# Computed values for crystals that contain cadmium: band gaps

With HSE06 in VASP 6.6.1, the band gaps were calculated for 7 crystals that contain cadmium. The results are listed in the table. A separate method, r2SCAN, was used earlier to relax the structures. Unlike the other columns, the mean atomic mass is taken from the formula. No calculation is needed for it.

| crystal | structure | band gap (eV) | mean atomic mass (u) |
|---|---|---|---|
| CdCu2SnTe4 | Aem2 | 0.000 | 108.6 |
| Cd2Sn2BiSb3 | C2 | 0.000 | 129.6 |
| Cd3Se2S | Immm | 0.437 | 87.9 |
| HgCdTe2 | P-4m2 | 0.688 | 142.1 |
| Cd4Te2SeS | P3m1 | 0.978 | 102.0 |
| AlCd2AgSe4 | I-42m | 1.841 | 84.4 |
| AlGa3Cd2Se8 | C2 | 2.526 | 78.1 |

- If only the 4 crystals that contain selenium are taken, the mean band gap is 1.446 eV. For the others, the mean is 0.229 eV.
- The mean atomic mass and the band gap tend to move in opposite directions. A higher mean atomic mass is mostly found with a smaller band gap.
- One exception is HgCdTe2 compared with CdCu2SnTe4: HgCdTe2 has the higher mean atomic mass of the two (142.1 u against 108.6 u), yet its band gap is larger (0.688 eV against 0.000 eV).